## Values of maximum gap near the Fermi level and maximum atomic spin moment in point defects in crystals that contain silicon

The table lists the maximum gap near the Fermi level and maximum atomic spin moment of 8 point defects in crystals that contain silicon, calculated with LDA in CP2K 2026.2. The crystal structures had been relaxed beforehand with PBE.

\begin{tabular}{lrrrr}
\hline
crystal & crystal structure & defect & max. gap near the Fermi level (eV) & max. spin moment of an atom (μB) \\
\hline
SiC & P6\_3mc & V-doped, cell of 48 atoms & 1.30 & 1.05 \\
SiGe3O8 & P2/m & 6.25\% N & 0.84 & 0.84 \\
Y2SiGeO7 & Cm & F-doped, cell of 33 atoms & 2.78 & 0.52 \\
Ge2SiN4 & Cc & N interstitial, cell of 29 atoms & 0.66 & 0.46 \\
SiO2 & P4\_12\_12 & Sb-doped, cell of 24 atoms & 3.24 & 0.44 \\
Si3Ge3N8 & Cc & Sb-doped, cell of 28 atoms & 1.20 & 0.41 \\
Si5GeN8 & Pm & S-doped, cell of 28 atoms & 1.80 & 0.34 \\
ZnSiN2 & P3m1 & Cu-doped, cell of 36 atoms & 0.57 & 0.31 \\
\hline
\end{tabular}

There is no clear relation between maximum atomic spin moment and maximum gap near the Fermi level in this table. The mean maximum atomic spin moment is 0.38 μB for the 4 crystals that contain nitrogen and 0.71 μB for all others. The largest maximum atomic spin moment belongs to V-doped SiC and the smallest maximum atomic spin moment to Cu-doped ZnSiN2.